Calculations with PBE in VASP gave the density and volume per atom listed here. The table holds 19 crystals of three elements. Unlike the other columns, the mean atomic mass is not computed. The formula gives it.

| crystal | structure | mean atomic mass (u) | density (g/cm³) | volume per atom (Å³) |
|---|---|---|---|---|
| Al2B2N | P-3m1 | 17.92 | 3.3 | 9.1 |
| Na4HF3 | Pmmm | 18.75 | 2.4 | 13.2 |
| ZnGeO2 | R-3m | 42.50 | 5.4 | 13.2 |
| TiMoSi4 | F222 | 42.69 | 5.1 | 13.9 |
| Ga4PN3 | P3m1 | 43.99 | 5.3 | 13.8 |
| HfSi2N2 | P-3m1 | 52.53 | 6.7 | 13.0 |
| KTaO3 | I4mm | 53.61 | 5.0 | 17.9 |
| Be4PtGe3 | P-43m | 56.13 | 5.0 | 18.6 |
| ZnBeSe2 | P-4m2 | 58.08 | 4.7 | 20.4 |
| Sc3Ga2As | P6_3/mmc | 58.21 | 4.5 | 21.5 |
| GaInP2 | Immm | 61.62 | 3.8 | 26.7 |
| ZrTaS3 | P4/mmm | 73.67 | 5.8 | 21.0 |
| KAuS2 | P4/mmm | 75.05 | 4.5 | 27.4 |
| ZrTiTe | P4/nmm | 88.90 | 6.0 | 24.6 |
| ScSiTe3 | P4mm | 91.17 | 4.6 | 32.7 |
| BeTlMo | P6_3/mmc | 103.11 | 9.8 | 17.5 |
| Zr2Ta3O2 | P6/mmm | 108.19 | 9.8 | 18.3 |
| ScSbTe3 | P6/mmm | 109.90 | 4.6 | 39.8 |
| Bi6Te8Se | Cm | 156.91 | 7.2 | 36.1 |

As a rule, a higher mean atomic mass comes with a larger volume per atom. The rule is not strict. Compare BeTlMo with Sc3Ga2As. BeTlMo has the higher mean atomic mass: 103.11 u against 58.21 u. Its volume per atom is smaller, though: 17.5 Å³ against 21.5 Å³.